### Minimum direct gaps of crystals that contain fluorine

For 19 crystals that contain fluorine, the table reports minimum direct gaps as obtained from calculations with LDA. These calculations were carried out in FLEUR MaX-R8.1. Before these calculations, all structures had been relaxed with PBEsol. The mean atomic mass requires no calculation beyond the formula of each crystal.

```
crystal           structure  minimum direct gap (eV)  mean atomic mass (u)
BaZnAsF              P4/nmm                    0.147                  74.2
BaCdSbF              P4/nmm                    0.173                  97.6
BaCuSF               P4/nmm                    1.456                  63.0
AgSbF4                 Cmmm                    1.560                  50.9
LiAuF6                  R-3                    2.091                  39.7
SnClF                P4/nmm                    2.631                  57.7
KHgF3      cubic perovskite                    2.905                  59.3
CdF2               fluorite                    3.250                  50.1
Rb2HgF4              I4/mmm                    3.251                  63.9
SrCdF4                 R-3m                    4.359                  46.0
BaCaBr2F2               R3m                    4.407                  62.5
LaOF                 P4/nmm                    4.500                  58.0
YOF                    R-3m                    4.898                  41.3
CaClF                P4/nmm                    5.372                  31.5
LuF3                  P-3m1                    6.581                  58.0
BaCa2F6               P-3m1                    6.595                  36.8
SrF2               fluorite                    6.739                  41.9
NaLi2F3                P2/m                    7.361                  15.6
AlF3                   R-3c                    7.612                  21.0
```

The data show a tendency for the minimum direct gap and the mean atomic mass to move in opposite directions. A crystal with a larger minimum direct gap mostly has a lower mean atomic mass. LuF3 runs against this tendency when compared with LiAuF6. Its minimum direct gap is larger, with 6.581 eV as opposed to 2.091 eV. Its mean atomic mass, however, is higher, with 58.0 u as opposed to 39.7 u. At 7.612 eV, the minimum direct gap of AlF3 is the largest in the set. At 0.147 eV, that of BaZnAsF is the smallest. These calculations leave open whether each crystal can be prepared. A number of them exist only on paper.